A table of minimum optical phonon frequency and Drude plasma energy for crystals that contain palladium

The table lists the minimum optical phonon frequency and Drude plasma energy of 9 crystals that contain palladium. All values were calculated with PBEsol in the unnamed plane-wave code.

```
crystal	structure	min. optical phonon at Γ (cm⁻¹)	Drude plasma energy (eV)
PdSiGe	P4/nmm	-166.3	7.736
CuPdSn2	P-3m1	120.0	7.289
PdRuGe	half-Heusler	200.2	5.999
InAu2PdSb	P3m1	73.0	5.779
NiPdSi4	P4/mmm	106.2	5.511
AuPd2SnSb	P3m1	50.2	5.377
PdPtTe4	P-3m1	41.3	5.235
CuPd2Sb	P3m1	67.6	5.217
InCu4Pd	F-43m	75.9	5.077
```

PdSiGe has the highest Drude plasma energy, 7.736 eV. InCu4Pd has the lowest Drude plasma energy, 5.077 eV. The Drude plasma energy does not follow the minimum optical phonon frequency in any clear way here. In the phonon table, a negative frequency represents an imaginary one. An imaginary frequency implies that the structure is unstable in this form.